For 9 point defects in crystals that contain platinum, the maximum atomic spin moment and substitution energy were calculated with PBE in VASP. The values are collected in the following table.

| crystal | crystal structure | defect | max. spin moment of an atom (μB) | substitution energy (eV) |
|---|---|---|---|---|
| Fe4Ni3Pt | Cmmm | Zn-doped, cell of 32 atoms | 2.7 | 0.54 |
| FePt2MoSn2 | R3m | Au-doped, cell of 24 atoms | 3.2 | 1.31 |
| MnPt3 | Cu3Au type | Cr-doped, cell of 32 atoms | 3.8 | 0.46 |
| Ni3Pt2 | C2/m | Mn-doped, cell of 30 atoms | 3.5 | -0.64 |
| CdPtF6 | R-3 | Bi-doped, cell of 32 atoms | 0.2 | -3.00 |
| K2PtCl4 | P4/mmm | S-doped, cell of 28 atoms | 0.3 | 1.90 |
| TiAl2CoPt2 | Amm2 | W-doped, cell of 36 atoms | 0.4 | 2.23 |
| MnPtSb | half-Heusler | Sn-doped, cell of 24 atoms | 3.9 | 0.01 |
| Fe6NiPt | Fm-3m | Pd-doped, cell of 32 atoms | 2.7 | -0.11 |

Within this set, the substitution energy does not follow the maximum atomic spin moment in any clear way. The maximum atomic spin moment ranges from 0.2 μB for Bi-doped CdPtF6 to 3.9 μB for Sn-doped MnPtSb. Each defect is neutral. Its energy is taken for atoms exchanged with the pure elements.